### Results for crystals that contain zinc: density, mean nearest-neighbour distance and minimum direct gap

For 10 crystals that contain zinc, the density, mean nearest-neighbour distance and minimum direct gap were calculated with PBEsol, using SIESTA 5.4.2. The results are given in the table below.

| crystal | density (g/cm³) | mean nearest-neighbour distance (Å) | minimum direct gap (eV) |
|---|---|---|---|
| ZnPb4Se5 (I-4m2) | 6.017 | 2.822 | 0.603 |
| ZnSe (wurtzite) | 5.194 | 2.464 | 1.390 |
| ZnPbS2 (Cm) | 5.974 | 2.420 | 1.553 |
| Zn2CdS3 (P3m1) | 4.414 | 2.362 | 1.589 |
| Zn7Se2S5 (I-4m2) | 4.489 | 2.357 | 1.877 |
| ZnIn4CdO8 (F-43m) | 6.699 | 2.136 | 1.079 |
| Mg3ZnO4 (I4/mmm) | 4.391 | 2.113 | 3.522 |
| Mg3Zn2O5 (Immm) | 4.944 | 2.108 | 3.012 |
| Zn2NCl (Pna2_1) | 4.569 | 2.047 | 2.155 |
| Ta2ZnO6 (C2/m) | 7.959 | 1.877 | 3.988 |

The largest mean nearest-neighbour distance in the table belongs to ZnPb4Se5, at 2.822 Å, and the smallest to Ta2ZnO6, at 1.877 Å. As a general tendency, the mean nearest-neighbour distance is smaller where the minimum direct gap is larger. The tendency does not hold for every pair. For ZnPbS2, the minimum direct gap is larger than for ZnIn4CdO8 (1.553 eV and 1.079 eV), but the mean nearest-neighbour distance is larger (2.420 Å and 2.136 Å).